Here are 13 point defects in crystals that contain silicon. For each I give the distance to the site's neighbours and change in volume per atom as I calculated them at the PBEsol level with GPAW.

| crystal | crystal structure | defect | mean distance to neighbours (Å) | change in volume (%) |
|---|---|---|---|---|
| Hf2Si3C5 | P3m1 | B-doped, cell of 30 atoms | 2.04 | 1.40 |
| Co4SiGe3 | R3 | 6.25% Fe, −1% biaxial strain in the (0001) plane | 2.59 | 0.07 |
| Si5Ge2C3 | Imm2 | 10% Ga | 2.05 | 0.93 |
| Si5Sn | P3m1 | B-doped, cell of 36 atoms | 2.23 | -2.47 |
| NiSi | Pmmn | 25% Zn, +0.75% biaxial strain in the (001) plane | 2.54 | 2.49 |
| SiGe3 | P3m1 | 25% P | 2.40 | 0.36 |
| CoSi | P2_13 | 6.25% Al | 2.55 | 0.65 |
| Hf3Si2 | P4/mbm | Zr-doped, cell of 30 atoms | 2.76 | 0.15 |
| SrSi2 | P4_332 | Ge-doped, cell of 24 atoms | 2.45 | 0.63 |
| Si2GeSn | Pmm2 | Al-doped, cell of 24 atoms | 2.61 | 0.68 |
| Mo5Si3 | I4/mcm | 16.7% In | 2.67 | 4.23 |
| MgSiAs2 | I-42d | P-doped, cell of 32 atoms | 2.41 | -0.74 |
| Co3NiSi4 | P4/mmm | Zn-doped, cell of 32 atoms | 2.51 | 1.76 |

The spread in distance to the site's neighbours is set by Zr-doped Hf3Si2, at 2.76 Å, and B-doped Hf2Si3C5, at 2.04 Å. As far as I can tell, knowing the change in volume per atom of a crystal in this set tells you little about its distance to the site's neighbours.